**Ionisation energy, electron affinity and minimum direct gap for a set of films that contain oxygen**

For 7 films that contain oxygen, the table gives the ionisation energy, electron affinity and minimum direct gap as calculated with PBE+D3. The calculations were run in SIESTA. The relaxation of the structures was done separately, with PBEsol, before these calculations.

```
crystal        crystal structure    film  ionisation energy (eV)  electron affinity (eV)  minimum direct gap (eV)
NaAgO(110)                I4/mmm  13.2 Å                   3.814                     2.3                    1.534
AlInO3(10-10)           P6_3/mmc  11.3 Å                   5.544                     4.2                    1.440
CdO(100)                P4_2/mnm  12.2 Å                   5.577                     5.2                    0.347
MgSiO3(001)                 C2/c   7.4 Å                   5.742                     2.7                    3.246
SbPO4(010)                P2_1/m  18.2 Å                   6.753                     3.2                    3.723
ZnSnO3(0001)                 R-3  14.0 Å                   6.753                     4.8                    1.995
SiO2(110)                 rutile  11.9 Å                   7.969                     4.2                    3.756
```

On the whole, the minimum direct gap tends to be larger where the ionisation energy is higher. Compare CdO(100) and NaAgO(110): the ionisation energy is higher for CdO(100) (5.577 eV, against 3.814 eV), but the minimum direct gap is smaller (0.347 eV, against 1.534 eV).